**Computed minimum direct gap, electron affinity and ionisation energy of single layers**

This table collects calculated minimum direct gap, electron affinity and ionisation energy for 7 single layers. The calculations used WC and were carried out in Quantum ESPRESSO. Geometries come from a prior relaxation with r2SCAN.

| crystal | minimum direct gap (eV) | electron affinity (eV) | ionisation energy (eV) |
|---|---|---|---|
| Ge2Sb2S5 | 0.691 | 5.0 | 5.527 |
| Ge2Bi2S5 | 0.815 | 5.2 | 5.829 |
| BiSb3Te3Se3 | 0.914 | 4.7 | 5.215 |
| In2Ge2S5 | 0.982 | 5.3 | 5.917 |
| CdBi2Te4 | 0.997 | 4.5 | 5.271 |
| WMoTe3S | 1.030 | 3.9 | 4.922 |
| PbBi2Te4 | 1.223 | 4.5 | 5.436 |

Ranked by electron affinity, the crystals largely fall in the reverse order in minimum direct gap, but the match is not exact. In2Ge2S5 is an exception to this: its electron affinity is larger than that of Ge2Sb2S5 (5.3 eV against 5.0 eV), yet its minimum direct gap is larger (0.982 eV against 0.691 eV). Across the table, PbBi2Te4 is at the top end of the minimum direct gap range with 1.223 eV, and Ge2Sb2S5 is at the bottom end with 0.691 eV.